# Table of band gap and maximum zone-centre phonon frequency without LO shift for crystals that contain indium

The following table gives band gap and maximum zone-centre phonon frequency without LO shift for 6 crystals that contain indium. Each value is a calculated one. The method is PBE+D4, and the program is VASP 6.6.1.

<table>
<tr><th>crystal</th><th>structure</th><th>band gap (eV)</th><th>max. phonon at Γ, no LO shift (cm⁻¹)</th></tr>
<tr><td>InP</td><td>zinc blende</td><td>0.629</td><td>296</td></tr>
<tr><td>InAlSb2</td><td>P-4m2</td><td>0.529</td><td>311</td></tr>
<tr><td>GaInSe3</td><td>R3m</td><td>0.328</td><td>286</td></tr>
<tr><td>GaInN2</td><td>P-4m2</td><td>0.303</td><td>612</td></tr>
<tr><td>AlInSbAs</td><td>Pmm2</td><td>0.217</td><td>327</td></tr>
<tr><td>CaIn2Si2</td><td>P4mm</td><td>0.000</td><td>332</td></tr>
</table>

In most cases, a larger band gap comes with a lower maximum zone-centre phonon frequency without LO shift. InP and GaInSe3 break the pattern. The band gap is 0.629 eV for InP and 0.328 eV for GaInSe3. The maximum zone-centre phonon frequency without LO shift is 296 cm⁻¹ for InP and 286 cm⁻¹ for GaInSe3, so that of InP is higher. In this table, the maximum zone-centre phonon frequency without LO shift of GaInN2 is the highest, at 612 cm⁻¹. That of GaInSe3 is the lowest, at 286 cm⁻¹.